For 19 point defects in crystals that contain tantalum, the table gives the distance to the site's neighbours and change in volume per atom as obtained from PBEsol calculations carried out with VASP 6.6.1.

```
crystal     crystal structure                      defect  mean distance to neighbours (Å)  change in volume (%)
TaSi3Ge2C2                 Cm  Sb-doped, cell of 24 atoms                            2.140                   4.9
Zr3Ta4C7                 C2/m                     7.14% P                            2.435                   3.2
TaNbN                    P31m                    16.7% Sb                            2.522                   2.7
Ta6NbC7                  R-3m                    4.76% Si                            2.432                   2.4
TaVO5                    Pnma   W-doped, cell of 28 atoms                            1.778                   2.0
TaC                 NiAs type  Zr-doped, cell of 36 atoms                            2.324                   0.8
TaNbP2                     Pc                    12.5% Si                            2.554                   0.8
Ta2C                CdI2 type   F-doped, cell of 27 atoms                            2.317                   0.7
Ta3W3N4                  P4mm                       25% O                            2.218                   0.5
ScTaO4                     Pc                     6.25% N                            2.187                   0.4
Ta4W2CN5                   Pm   O-doped, cell of 24 atoms                            2.194                   0.4
NaLiTa2O6                  R3  Mg-doped, cell of 40 atoms                            2.165                   0.2
Ta2N                    P-31m                     11.1% O                            2.159                   0.2
Ta2Nb2AsP3                 C2  Se-doped, cell of 32 atoms                            2.571                   0.0
TaNbSb2                    P1                      25% Ti                            2.753                  -0.2
Ta3Al5                 P4/mmm                       5% Si                            2.795                  -0.3
Ta2O5                    Cmmm   W-doped, cell of 28 atoms                            1.946                  -0.6
Ta2Cu3Ag                 P3m1                     12.5% W                            2.794                  -0.7
TaNb2VN4                 Pmm2  Ti-doped, cell of 32 atoms                            2.154                  -0.8
```

The distance to the site's neighbours ranges from 1.778 Å for W-doped TaVO5 to 2.795 Å for Ta3Al5 with 5% Si. Between the distance to the site's neighbours and the change in volume per atom there is no clear relation in this table. If we separate the 4 crystals that contain oxygen from the others, their mean distance to the site's neighbours is 2.019 Å against 2.424 Å.